Below you'll find 7 crystals that contain tungsten with their mean nearest-neighbour distance and formation energy. These are calculated values. The method was PBE, run in VASP.

```
crystal    structure  mean nearest-neighbour distance (Å)  formation energy (eV/atom)
ZnWO3           C2/m                                 1.96                     -1.6154
TaWCN             Cm                                 2.20                     -0.5895
ZrWS4            I-4                                 2.29                     -0.5854
VWC             P3m1                                 2.06                     -0.3377
WPb3S6         Fm-3m                                 2.64                     -0.0749
Co3Pt2W5      P4/mmm                                 2.64                     -0.0514
Nb2NiWMo4     P4/mmm                                 2.74                      0.0744
```

Nb2NiWMo4 has the highest formation energy in the table, at 0.0744 eV/atom. ZnWO3 has the lowest, at -1.6154 eV/atom. Crystals with a higher formation energy mostly have a larger mean nearest-neighbour distance as well. It is a tendency, not a strict rule. VWC is one case that doesn't fit. Its formation energy of -0.3377 eV/atom is higher than the -0.5895 eV/atom of TaWCN. Its mean nearest-neighbour distance of 2.06 Å is smaller than the 2.20 Å of TaWCN.